## Effective hole mass and band gap for crystals that contain nitrogen

Calculated effective hole mass and band gap of 7 crystals that contain nitrogen are given below. Method: BLYP. Program: SIESTA 5.4.2. Before these calculations, all structures had been relaxed with PBE. The column of mean atomic mass follows directly from each formula.

| crystal | structure | mean atomic mass (u) | hole mass (mₑ) | band gap (eV) |
|---|---|---|---|---|
| YGaIn3N5 | R3m | 57.31 | 0.419 | 0.310 |
| AlGaIn2N4 | Cm | 47.80 | 0.328 | 0.910 |
| ScGaIn3N5 | R3m | 52.92 | 0.495 | 0.449 |
| ScInN2 | P3m1 | 46.95 | 0.508 | 1.254 |
| Zr3Si3N8 | R3 | 33.57 | 1.883 | 2.453 |
| Si3N4 | P31c | 20.04 | 1.422 | 4.803 |
| B4P3N | R3m | 18.77 | 0.342 | 1.187 |

As a tendency, band gap is larger in crystals whose effective hole mass is larger. The tendency does not hold for YGaIn3N5 and AlGaIn2N4. Although the effective hole mass of YGaIn3N5 (0.419 mₑ) is larger than that of AlGaIn2N4 (0.328 mₑ), its band gap (0.310 eV) is smaller than that of AlGaIn2N4 (0.910 eV). Likewise, ScGaIn3N5 has a larger effective hole mass than B4P3N (0.495 mₑ against 0.342 mₑ) and still a smaller band gap (0.449 eV against 1.187 eV). The mean effective hole mass is 0.438 mₑ among the 4 crystals that contain indium and 1.216 mₑ among the others. Effective hole mass: maximum 1.883 mₑ (Zr3Si3N8), minimum 0.328 mₑ (AlGaIn2N4).